# Computed c-axis thermal expansion coefficient at 300 K and density for crystals of space group P-3m1

Below are c-axis thermal expansion coefficient at 300 K and density of 7 crystals of space group P-3m1, calculated with PBEsol using VASP 6.6.1.

| crystal | c-axis thermal expansion coefficient at 300 K (×10⁻⁶/K) | density (g/cm³) |
|---|---|---|
| IrRu | 7.1 | 17.75 |
| GaIn2N3 | 12.5 | 8.21 |
| SnPb2Se3 | 17.6 | 7.73 |
| CaZn2As2 | 18.7 | 5.22 |
| CaMg2Bi2 | 19.4 | 5.71 |
| MgPb2SeS2 | 23.3 | 6.77 |
| Sr2CaBi2 | 26.3 | 5.61 |

Sr2CaBi2 has the largest c-axis thermal expansion coefficient at 300 K (26.3 ×10⁻⁶/K), IrRu the smallest (7.1 ×10⁻⁶/K). Crystals with a larger c-axis thermal expansion coefficient at 300 K mostly have a lower density. An exception: MgPb2SeS2 has a larger c-axis thermal expansion coefficient at 300 K than CaZn2As2 (23.3 ×10⁻⁶/K, 18.7 ×10⁻⁶/K), and still its density is higher (6.77 g/cm³, 5.22 g/cm³). Averaged over the 3 crystals that contain calcium, the c-axis thermal expansion coefficient at 300 K is 21.5 ×10⁻⁶/K, against 15.1 ×10⁻⁶/K for the rest.